This table gives calculated values of formation energy, volume per atom and density for 13 crystals that contain antimony. The calculations were done with r2SCAN in VASP.

```
crystal,formation energy (eV/atom),volume per atom (Å³),density (g/cm³)
AlB3Sb2As2 (Pm),0.2325,18.53,5.1
TaSbO5 (Cmmm),-2.0605,18.49,4.9
Ga3In2Sb3P2 (Imm2),-0.2843,27.31,5.3
GaSb3N4 (P3m1),0.3759,18.99,5.4
GaAlSb2 (Pmn2_1),-0.2392,29.22,4.8
In4Sb3P (Pmm2),-0.2457,32.66,5.4
CuSbN2 (I-42d),0.4760,13.33,6.6
Ga6SbAs2P3 (Pm),-0.4142,22.35,4.8
Al3Ga2InSb6 (P1),-0.2300,30.17,4.9
NbSbC2 (P6_3mc),0.5836,19.52,5.1
In2SbAs (P-4m2),-0.2943,31.80,5.6
In4Sb3As (Amm2),-0.2618,33.54,5.6
Ba2NbSbO6 (Amm2),-2.6821,15.10,6.4
```

The volume per atom ranges from 13.33 Å³ for CuSbN2 up to 33.54 Å³ for In4Sb3As. Knowing the volume per atom of a crystal in this table tells us little about its density. Density is simply mean atomic mass over volume per atom. Taking the mass in u and the volume in Å³, a factor of 1.6605 turns this into g/cm³. The 5 crystals that contain indium have a mean volume per atom of 31.10 Å³, while the rest have a mean of 19.44 Å³.